Computed values of outward shift of the neighbours and maximum shift of a host atom for tellurium vacancies in crystals that contain tellurium

For 9 tellurium vacancies in crystals that contain tellurium, the outward shift of the neighbours and maximum shift of a host atom were obtained from PBE calculations carried out with VASP, and the results are collected in the following table.

```
crystal      crystal structure                                                                 defect  mean outward shift of neighbours (Å)  max. shift of a host atom (Å)
Mg5Te3Se2                 C2/m                             Te vacancy (site 2 of 2), cell of 39 atoms                                   0.0                          0.142
LaLuTe6                      –            Te vacancy (next to 2 Lu and 4 Te), sheet, cell of 31 atoms                                   0.0                          0.148
MgTe                 rock salt                                           Te vacancy, cell of 53 atoms                                   0.2                          0.161
Hf3Te3Se2S                   –                      Te vacancy (site 2 of 3), sheet, cell of 26 atoms                                   0.3                          0.319
Bi2Sb2Te3S3                  –                      Te vacancy (site 2 of 3), sheet, cell of 19 atoms                                  −0.1                          0.420
InBi2SbTe6                   –            Te vacancy (next to 1 Bi and 2 Sb), sheet, cell of 19 atoms                                   0.0                          0.566
ZnTe                     I-4m2  Te vacancy, −1.2% biaxial strain in the (001) plane, cell of 31 atoms                                  −0.1                          1.072
Mg2Cd3Te5                  R3m                             Te vacancy (site 2 of 5), cell of 29 atoms                                  −0.2                          1.141
ZnCdHgTe3                 P3m1                   Te vacancy (next to 1 Cd and 3 Hg), cell of 23 atoms                                  −0.3                          2.690
```

- Among the crystals in the table, the Te vacancy in Hf3Te3Se2S has the largest outward shift of the neighbours, at 0.3 Å, while the Te vacancy in ZnCdHgTe3 has the smallest, at −0.3 Å.
- A larger maximum shift of a host atom is usually accompanied by a smaller outward shift of the neighbours in this table.
- An exception is the Te vacancy in Hf3Te3Se2S compared with the Te vacancy in Mg5Te3Se2. Its maximum shift of a host atom is larger: 0.319 Å versus 0.142 Å. Its outward shift of the neighbours is larger: 0.3 Å versus 0.0 Å.